# Calculated values of change in volume per atom, distance to the site's neighbours and maximum gap near the Fermi level across point defects in crystals that contain oxygen

Using r2SCAN as implemented in VASP, we computed the change in volume per atom, distance to the site's neighbours and maximum gap near the Fermi level of 10 point defects in crystals that contain oxygen. The table below summarizes these values.

| crystal | crystal structure | defect | change in volume (%) | mean distance to neighbours (Å) | max. gap near the Fermi level (eV) |
|---|---|---|---|---|---|
| AgReO4 | I4_1/a | W-doped, cell of 24 atoms | -2.88 | 1.80 | 2.062 |
| GaInO3 | R3c | Si-doped, cell of 40 atoms | -0.12 | 1.84 | 2.230 |
| ZrGeO4 | I4_1/a | In-doped, cell of 24 atoms | 3.95 | 2.04 | 4.390 |
| ZnO | zinc blende | 12.5% H | 0.89 | 2.02 | 2.053 |
| Al2O3 | R-3c | Ti-doped, cell of 40 atoms | 1.80 | 2.02 | 4.375 |
| NaIO2F2 | Cmcm | Hg-doped, cell of 24 atoms | 6.40 | 2.57 | 2.428 |
| Ag2O | Pn-3m | N-doped, cell of 24 atoms | -0.94 | 2.00 | 0.201 |
| LiO | P6_3/mmc | F-doped, cell of 32 atoms | 1.08 | 2.01 | 1.957 |
| CsClO3 | R3m | Se-doped, cell of 35 atoms | 0.88 | 1.67 | 4.534 |
| Ga4GeO8 | C2/m | 12.5% Pb | 6.29 | 2.26 | 1.633 |

There is a broad tendency for the distance to the site's neighbours to be larger in crystals whose change in volume per atom is larger. Compare Se-doped CsClO3 with N-doped Ag2O. The change in volume per atom is larger for Se-doped CsClO3 (0.88 % against -0.94 %), but the distance to the site's neighbours of Se-doped CsClO3 is smaller (1.67 Å against 2.00 Å). The values of the distance to the site's neighbours span from 1.67 Å, found for Se-doped CsClO3, to 2.57 Å, found for Hg-doped NaIO2F2.